**Computed work function and mean nearest-neighbour distance for films with (10-10) faces that contain lanthanum**

Calculated work function and mean nearest-neighbour distance (method PBEsol, code Quantum ESPRESSO) are tabulated for 8 films with (10-10) faces that contain lanthanum.

```json
[
  {"crystal": "SrLa(10-10)", "crystal structure": "–", "film": "7 Å, La at the surface", "work function (eV)": 2.618, "mean nearest-neighbour distance (Å)": 3.730},
  {"crystal": "La(10-10)", "crystal structure": "hcp", "film": "6.3 Å", "work function (eV)": 3.074, "mean nearest-neighbour distance (Å)": 3.534},
  {"crystal": "LiLa2(10-10)", "crystal structure": "–", "film": "10 Å, Li at the surface", "work function (eV)": 3.228, "mean nearest-neighbour distance (Å)": 3.466},
  {"crystal": "La2Y(10-10)", "crystal structure": "–", "film": "10 Å, Y at the surface", "work function (eV)": 3.331, "mean nearest-neighbour distance (Å)": 3.463},
  {"crystal": "La2Sc(10-10)", "crystal structure": "–", "film": "10 Å, Sc at the surface", "work function (eV)": 3.344, "mean nearest-neighbour distance (Å)": 3.365},
  {"crystal": "LaSc3In2(10-10)", "crystal structure": "–", "film": "9 Å, La at the surface", "work function (eV)": 2.783, "mean nearest-neighbour distance (Å)": 2.966},
  {"crystal": "LaInPt(10-10)", "crystal structure": "P-62m", "film": "6.6 Å", "work function (eV)": 2.750, "mean nearest-neighbour distance (Å)": 2.845},
  {"crystal": "LaZnNi(10-10)", "crystal structure": "P-62m", "film": "12.3 Å", "work function (eV)": 2.772, "mean nearest-neighbour distance (Å)": 2.655}
]
```

The largest mean nearest-neighbour distance belongs to SrLa(10-10) and the smallest mean nearest-neighbour distance to LaZnNi(10-10). In this set, knowing the mean nearest-neighbour distance gives no useful indication of the work function.